Surface energy, work function and mean nearest-neighbour distance across films with (11-20) faces that contain silver

We collect here the surface energy, work function and mean nearest-neighbour distance of 13 films with (11-20) faces that contain silver. PBE calculations in VASP 6.6.1 provide every value.

```
crystal	crystal structure	film	surface energy (J/m²)	work function (eV)	mean nearest-neighbour distance (Å)
AgPt(11-20)	WC type	7.0 Å	1.3	4.50	2.703
InAgSn(11-20)	P3m1	8.5 Å	0.3	4.07	2.920
CoAg(11-20)	WC type	4.1 Å	1.1	4.32	2.477
Al2NiAg(11-20)	R3m	5.7 Å	1.1	4.33	2.511
Al3CoNiAg(11-20)	P3m1	6.3 Å	1.3	4.68	2.508
RhAgO2(11-20)	R-3m	7.8 Å	1.2	4.47	2.047
Ag(11-20)	hcp	5.9 Å	0.9	4.18	2.843
AlCuAg(11-20)	R3m	4.3 Å	1.1	4.45	2.537
In3NiAg(11-20)	P3m1	7.0 Å	0.6	4.17	2.719
AgAu(11-20)	WC type	5.8 Å	0.9	4.56	2.775
AlAg(11-20)	R-3m	4.4 Å	1.0	4.46	2.803
AgRu(11-20)	WC type	6.7 Å	1.2	4.31	2.556
InAg2(11-20)	R-3m	6.3 Å	0.5	4.16	2.879
```

The work function ranges from 4.07 eV for InAgSn(11-20) to 4.68 eV for Al3CoNiAg(11-20). The table shows a tendency for the work function to increase along with the surface energy. Compare AgRu(11-20) with AgAu(11-20): the surface energy of AgRu(11-20), 1.2 J/m², exceeds that of AgAu(11-20), 0.9 J/m², yet the work function of AgRu(11-20), 4.31 eV, is smaller than the 4.56 eV of AgAu(11-20). A mean work function of 4.13 eV characterizes the 3 crystals that contain indium, while the remaining crystals average 4.43 eV.